### Tellurium vacancies in crystals that contain tellurium: gap between filled and empty levels and maximum shift of a host atom

For 9 tellurium vacancies in crystals that contain tellurium we have calculated the gap between filled and empty levels and maximum shift of a host atom with PBEsol, and the runs were done in GPAW. The results are tabulated below.

| crystal | crystal structure | defect | gap between filled and empty levels (eV) | max. shift of a host atom (Å) |
|---|---|---|---|---|
| Rb2Te | antifluorite | Te vacancy, cell of 23 atoms | 0.47 | 0.1 |
| CrGeTe3 | – | Te vacancy, sheet, cell of 29 atoms | 0.08 | 0.6 |
| MgZn2TeSe2 | Cmc2_1 | Te vacancy, cell of 23 atoms | 1.22 | 1.2 |
| Mg3TeC | Pm-3m | Te vacancy, cell of 39 atoms | 0.02 | 0.0 |
| HfTeS | – | Te vacancy, sheet, cell of 35 atoms | 0.00 | 0.4 |
| LiGaTe2 | P-4m2 | Te vacancy, cell of 31 atoms | 0.43 | 0.7 |
| TeO2 | P4_12_12 | Te vacancy, cell of 23 atoms | 1.15 | 1.0 |
| Ga2TeS2 | I4_1md | Te vacancy, cell of 29 atoms | 1.72 | 1.4 |
| ZnTe | zinc blende | Te vacancy, cell of 31 atoms | 1.55 | 0.9 |

The maximum shift of a host atom is largest for the Te vacancy in Ga2TeS2 (1.4 Å) and smallest for the Te vacancy in Mg3TeC (0.0 Å). By and large, the gap between filled and empty levels rises with the maximum shift of a host atom. Crystals whose maximum shift of a host atom is larger tend to have a gap between filled and empty levels that is larger. Compare the Te vacancy in CrGeTe3 and the Te vacancy in Rb2Te. Although the Te vacancy in CrGeTe3 has the larger maximum shift of a host atom (0.6 Å, with 0.1 Å for the Te vacancy in Rb2Te), its gap between filled and empty levels is smaller, at 0.08 eV against 0.47 eV.